The following table gives surface energy and maximum atomic spin moment for 15 films with (001) faces that contain iron. The values were obtained with PBEsol, as implemented in VASP 6.6.1.

```
crystal          crystal structure    film  surface energy (J/m²)  max. spin moment of an atom (μB)
CrAl2FeGe2(001)              P-4m2  17.2 Å                  1.528                               1.9
Fe2Ni(001)                    Cmcm   6.8 Å                  2.704                               2.9
CrFeSi2(001)                  P2_1  13.5 Å                  2.978                               1.7
Fe3Co2(001)                 I4/mmm  14.1 Å                  2.936                               2.9
Fe4Co(001)                  I4/mmm  14.1 Å                  3.053                               2.8
FeSb2(001)                    Pnnm   4.7 Å                  1.042                               1.9
FeB(001)                      Cmcm   5.9 Å                  3.470                               1.7
Fe2C(001)                     Pnnm   7.0 Å                  2.974                               2.1
Fe2As(001)                  P4/nmm  11.5 Å                  1.050                               2.5
Fe(001)                        bcc   5.6 Å                  3.046                               2.8
Al3Fe2(001)                 I4/mmm  21.4 Å                  1.261                               0.1
MnGaFeAs(001)                 P2_1  14.1 Å                  1.596                               2.7
MnFe2(001)                    Fmmm  17.8 Å                  2.914                               2.2
FeCo5(001)                    P2/m   6.0 Å                  2.501                               2.5
Fe4B3(001)                    C2/c   7.4 Å                  3.808                               2.2
```

In this table, the surface energy and the maximum atomic spin moment show no clear relation. CrFeSi2(001) and Fe3Co2(001) have almost the same surface energy (2.978 J/m² and 2.936 J/m²) but clearly different maximum atomic spin moment (1.7 μB and 2.9 μB).